A table of work function, surface energy and density of states near the Fermi level for films with (10-10) faces that contain phosphorus

For 8 films with (10-10) faces that contain phosphorus, the work function, surface energy and density of states near the Fermi level were calculated with PBEsol using GPAW 26.7.0, and the results are given below.

```
crystal         crystal structure    film  work function (eV)  surface energy (J/m²)  DOS within 0.2 eV of the Fermi level (states/eV per atom)
VP(10-10)               NiAs type  10.7 Å               4.805                    1.9                                                        0.9
Mn2P(10-10)                 P-62m  15.6 Å               4.433                    2.3                                                        0.9
MoP(10-10)              NiAs type   5.5 Å               4.822                    1.8                                                        0.8
Mo3P2C(10-10)                 R32   9.4 Å               4.439                    2.5                                                        0.5
ZrMoP(10-10)                P-62m  17.9 Å               3.793                    2.5                                                        0.5
Ta2NbP3(10-10)              P-62m  19.7 Å               4.293                    2.8                                                        0.3
AlIn2P3(10-10)              P-3m1   9.8 Å               4.533                    0.8                                                        0.3
AlP(10-10)              NiAs type  18.6 Å               5.719                    1.2                                                        0.2
```

Among these crystals, the surface energy is highest for Ta2NbP3(10-10) (2.8 J/m²) and lowest for AlIn2P3(10-10) (0.8 J/m²). The surface energy and the work function tend to move in opposite directions: a higher surface energy usually goes with a smaller work function. The tendency does not hold for MoP(10-10) and AlIn2P3(10-10). Although the surface energy of MoP(10-10) is higher (1.8 J/m² against 0.8 J/m²), its work function is larger (4.822 eV against 4.533 eV).